Computed defect formation energy and gap between filled and empty levels for a set of magnesium interstitials

Listed below are 11 magnesium interstitials with their defect formation energy and gap between filled and empty levels. All values were computed with r2SCAN using VASP 6.6.1.

| crystal | crystal structure | defect | defect formation energy (eV) | gap between filled and empty levels (eV) |
|---|---|---|---|---|
| MgSe2O5 | Pbcn | Mg interstitial, cell of 33 atoms | -1.75 | 3.02 |
| Ba2MgP2 | Ibam | Mg interstitial, cell of 31 atoms | 1.88 | 0.00 |
| MgPbTeSe | R3m | Mg interstitial, cell of 29 atoms | 1.68 | 0.00 |
| MgTiO3 | C2/m | Mg interstitial, cell of 31 atoms | 1.55 | 0.06 |
| MgZnCd4Se6 | Cm | Mg interstitial, cell of 37 atoms | 0.52 | 0.87 |
| MgMnCr4Se8 | F-43m | Mg interstitial, cell of 29 atoms | 0.13 | 0.00 |
| SrMg2Bi2 | P-3m1 | Mg interstitial, cell of 31 atoms | 1.76 | 0.00 |
| Mg2Cd3Te5 | R3m | Mg interstitial, cell of 31 atoms | 1.57 | 0.71 |
| MgS | P6_3mc | Mg interstitial, cell of 65 atoms | 7.06 | 0.42 |
| MgZnO2 | Pmc2_1 | Mg interstitial, cell of 33 atoms | 1.77 | 1.91 |
| MgZn2Se3 | P3m1 | Mg interstitial, cell of 25 atoms | 1.87 | 0.31 |

The highest defect formation energy in the table belongs to the Mg interstitial in MgS (7.06 eV), the lowest to the Mg interstitial in MgSe2O5 (-1.75 eV). Sorting by gap between filled and empty levels gives no consistent order in defect formation energy.

Only neutral defects are considered. The pure elements serve as the reservoir for exchanged atoms.